Using PET-OMAD-S+D3(BJ) in UPET, we obtain the longitudinal speed of sound, Debye temperature, mean nearest-neighbour distance and shear modulus of 8 crystals that contain boron. The table below lists the results.

```
crystal              longitudinal speed of sound (km/s)  elastic Debye temperature (K)  mean nearest-neighbour distance (Å)  shear modulus (GPa)
Al2BSb2As (I-4m2)                                   5.0                            324                                 2.38                 35.8
Al2In4B2Sb3As5 (Pm)                                 4.4                            264                                 2.35                 28.8
BAs (zinc blende)                                   7.3                            631                                 2.05                110.8
B5SbAs2P2 (I-4m2)                                   7.6                            650                                 2.02                106.5
In2BN3 (Cmc2_1)                                     6.8                            547                                 1.77                 94.8
Zn3GaBN4 (Cc)                                       5.1                            354                                 1.75                 29.9
B4AsN3 (P-43m)                                     11.3                           1169                                 1.68                214.7
BN (zinc blende)                                   15.3                           1786                                 1.56                342.3
```

- The shear modulus ranges from 28.8 GPa for Al2In4B2Sb3As5 to 342.3 GPa for BN.
- The Debye temperature and the shear modulus largely go together: a higher Debye temperature usually comes with a higher shear modulus.
- Compared with BAs, B5SbAs2P2 has a higher Debye temperature, 650 K against 631 K, but a shear modulus that is lower, 106.5 GPa against 110.8 GPa.
- Averaged over the 3 crystals that contain antimony, the shear modulus is 57.0 GPa, compared with 158.5 GPa for the rest.